Listed here are 12 films with (010) faces together with their minimum direct gap, ionisation energy and electron affinity. The values come from PBE calculations run in CP2K 2026.2.

| crystal | crystal structure | film | minimum direct gap (eV) | ionisation energy (eV) | electron affinity (eV) |
|---|---|---|---|---|---|
| CaF2(010) | – | 7 Å, F at the surface | 6.7 | 7.949 | 1.2 |
| TiSiO4(010) | Cmmm | 9.6 Å | 0.5 | 7.502 | 7.0 |
| LaTaO4(010) | Cmc2_1 | 15.0 Å | 3.5 | 6.118 | 2.8 |
| Ga3AlN4(010) | Cm | 4.8 Å | 1.4 | 5.515 | 4.2 |
| Al2In3As4P(010) | Cm | 4.2 Å | 1.9 | 5.306 | 3.5 |
| Ba2TaBiO6(010) | C2/m | 12.2 Å | 2.5 | 5.265 | 2.8 |
| AlIn4As5(010) | Cm | 4.3 Å | 1.7 | 5.259 | 3.6 |
| Zn5Te2SeS2(010) | Imm2 | 8.2 Å | 1.5 | 5.092 | 3.6 |
| BaSn2PbS4(010) | – | 12 Å, Pb at the surface | 1.8 | 4.882 | 3.2 |
| MgSn2O3(010) | P2_1/m | 4.0 Å | 2.1 | 4.850 | 2.8 |
| Na2ZnGeO4(010) | C2/m | 7.6 Å | 1.4 | 4.331 | 3.1 |
| Li2PdO2(010) | Immm | 3.8 Å | 1.6 | 3.864 | 2.6 |

On the whole, the minimum direct gap and the electron affinity move in opposite directions: a larger minimum direct gap mostly goes with a smaller electron affinity. For AlIn4As5(010) and Na2ZnGeO4(010), the relation is reversed. The minimum direct gap of AlIn4As5(010) is larger (1.7 eV against 1.4 eV), but its electron affinity is larger (3.6 eV against 3.1 eV). At 6.7 eV, the minimum direct gap of CaF2(010) is the largest in the set. At the other end is TiSiO4(010), with 0.5 eV.